Calculations with PBEsol in the unnamed plane-wave code were carried out for 6 crystals of space group P-31m. The table lists the resulting volume per atom and c/a ratio.

```
crystal	volume per atom (Å³)	c/a
HgSb2O6	13.3	0.92
Nb2N	13.2	0.94
Ta2N	13.1	0.93
W2C	12.3	0.91
V2N	10.2	0.93
Cr2N	9.3	0.92
```

Sorting the entries by c/a ratio did not bring any order into the volume per atom.